The following table holds calculated values. It gives the work function and density of states near the Fermi level for 11 films that contain scandium. The calculations used PBEsol in VASP.

```
crystal         crystal structure                     film  work function (eV)  DOS within 0.2 eV of the Fermi level (states/eV per atom)
AcLaSc2(111)                    –   9 Å, Sc at the surface                 3.1                                                      2.044
Sc5NiAg4(110)                   –   9 Å, Ag at the surface                 3.5                                                      0.986
MgSc2Al(110)              Heusler                    7.3 Å                 4.0                                                      0.938
Sc3CoC4(100)                 Immm                    5.1 Å                 3.9                                                      0.878
ScVB2(010)                 P2_1/m                    4.6 Å                 3.7                                                      0.628
Sc3Ti2As5(001)                  –  14 Å, Ti at the surface                 4.1                                                      0.577
ScS(110)                        –  11 Å, Sc at the surface                 3.0                                                      0.467
ScTaPt2(010)                 Amm2                    8.7 Å                 4.0                                                      0.454
Sc2TiN3(110)                    –  10 Å, Ti at the surface                 3.7                                                      0.404
ScH2(110)                fluorite                   10.0 Å                 2.3                                                      0.262
ScN(110)                rock salt                   14.2 Å                 3.2                                                      0.058
```

Sc3Ti2As5(001) has the largest work function in the table, at 4.1 eV. ScH2(110) has the smallest, at 2.3 eV. Sorting these crystals by work function gives no clear pattern in the density of states near the Fermi level.